Table of point defects in crystals that contain oxygen with their change in volume per atom, maximum atomic spin moment and maximum gap near the Fermi level

This covers 9 point defects in crystals that contain oxygen. The change in volume per atom, maximum atomic spin moment and maximum gap near the Fermi level in the table were all obtained from PBE calculations in the unnamed code.

| crystal | crystal structure | defect | change in volume (%) | max. spin moment of an atom (μB) | max. gap near the Fermi level (eV) |
|---|---|---|---|---|---|
| TaNbO5 | P2_1/m | P-doped, cell of 28 atoms | 3.8 | 0.402 | 0.785 |
| Mg2SiO4 | spinel | Ag-doped, cell of 56 atoms | 1.6 | 0.382 | 3.231 |
| GaBiO3 | R3c | 16.7% N | 1.6 | 0.404 | 2.093 |
| LiCrO2 | C2/m | F-doped, cell of 32 atoms | 1.5 | 2.509 | 0.748 |
| Mg2SiSnO6 | R3 | Al-doped, cell of 40 atoms | 1.3 | 0.052 | 3.406 |
| Sc2O3 | R-3c | 3.57% Pb | 1.2 | 0.141 | 2.229 |
| SrFe2P4O14 | P-1 | Ti-doped, cell of 42 atoms | 0.5 | 3.779 | 0.861 |
| Hf2TiSnO8 | P2 | N-doped, cell of 48 atoms | 0.5 | 0.604 | 1.866 |
| SiO2 | P1 | B-doped, cell of 48 atoms | -2.5 | 0.278 | 5.223 |

- Of all the crystals listed, B-doped SiO2 has the largest maximum gap near the Fermi level and F-doped LiCrO2 the smallest maximum gap near the Fermi level: 5.223 eV and 0.748 eV, respectively.
- Broadly, the crystals with a larger maximum atomic spin moment are the ones with a smaller maximum gap near the Fermi level, though there are exceptions.
- A case that breaks the pattern is N-doped Hf2TiSnO8. Its maximum atomic spin moment is larger than that of P-doped TaNbO5 (0.604 μB vs. 0.402 μB), and still its maximum gap near the Fermi level is larger, 1.866 eV against 0.785 eV for P-doped TaNbO5.
- Averaged over the 3 crystals that contain silicon, the maximum gap near the Fermi level is 3.953 eV, compared with 1.430 eV for the others.